**Calculated minimum optical phonon frequency, maximum zone-centre phonon frequency without LO shift and formation energy of crystals of two elements**

Collected here are the minimum optical phonon frequency, maximum zone-centre phonon frequency without LO shift and formation energy of 8 crystals of two elements, as obtained from PBE calculations in the unnamed code.

```
crystal	structure	min. optical phonon at Γ (cm⁻¹)	max. phonon at Γ, no LO shift (cm⁻¹)	formation energy (eV/atom)
La5Sb3	P6_3/mcm	49.30	141.82	-1.0061
Ge3Sb4	P6_3/m	-49.31	205.05	0.2447
RhSb3	Im-3	75.01	218.76	-0.3835
VZn3	Cu3Au type	149.05	259.70	-0.0451
Ge3Sn	P-6m2	35.39	262.85	0.0605
TaGe	P6_3/mmc	33.78	292.14	0.3810
AlNi	P2_13	154.53	381.44	-0.6341
La2O3	P-3m1	97.42	425.77	-3.3956
```

On the whole, a higher minimum optical phonon frequency goes with a lower formation energy in this table. Against this trend, VZn3 has a higher minimum optical phonon frequency than La5Sb3 (149.05 cm⁻¹ and 49.30 cm⁻¹), but a formation energy that is higher, -0.0451 eV/atom as opposed to -1.0061 eV/atom. TaGe has the highest formation energy in the table, 0.3810 eV/atom, and La2O3 the lowest formation energy, -3.3956 eV/atom. The 3 crystals that contain germanium have a mean formation energy of 0.2287 eV/atom, the others one of -1.0929 eV/atom. The phonon frequencies are tabulated with imaginary values given as negative numbers, so a negative entry signals that the structure is not stable in this form.